The following table covers 10 point defects in crystals that contain oxygen. It shows their calculated maximum atomic spin moment and gap between filled and empty levels, obtained with PBE0@PBE in GPAW 26.7.0. These results rest on structures relaxed with PBEsol, which is another method than the one used here.

| crystal | crystal structure | defect | max. spin moment of an atom (μB) | gap between filled and empty levels (eV) |
|---|---|---|---|---|
| NaH3SO5 | Cc | 5% N | 0.33 | 5.342 |
| MgSO4 | Pnma | 3.12% N | 0.27 | 3.617 |
| Al3GaO6 | R3 | W-doped, cell of 40 atoms | 2.03 | 3.049 |
| SiO2 | P4_2/mnm | P-doped, cell of 24 atoms | 0.34 | 2.896 |
| RbKNb2O6 | Amm2 | 8.33% N | 0.25 | 2.848 |
| Ta2O5 | Cmmm | 10% N | 0.27 | 2.348 |
| ZrHfO4 | P2_1/m | 6.25% N | 0.22 | 2.183 |
| SnSiO4 | C222_1 | 12.5% Cl | 0.25 | 2.098 |
| GaInO3 | R32 | 16.7% N | 0.26 | 2.079 |
| AlGaO3 | R-3 | Al interstitial, cell of 41 atoms | 0.18 | 1.421 |

The gap between filled and empty levels is largest for NaH3SO5 with 5% N (5.342 eV) and smallest for the Al interstitial in AlGaO3 (1.421 eV). The maximum atomic spin moment and the gap between filled and empty levels tend to move together. A crystal with a larger maximum atomic spin moment usually has a larger gap between filled and empty levels as well. Not every pair fits. Compare W-doped Al3GaO6 (maximum atomic spin moment 2.03 μB, gap between filled and empty levels 3.049 eV) with NaH3SO5 with 5% N (maximum atomic spin moment 0.33 μB, gap between filled and empty levels 5.342 eV). The maximum atomic spin moment is larger for W-doped Al3GaO6, and yet the gap between filled and empty levels is smaller.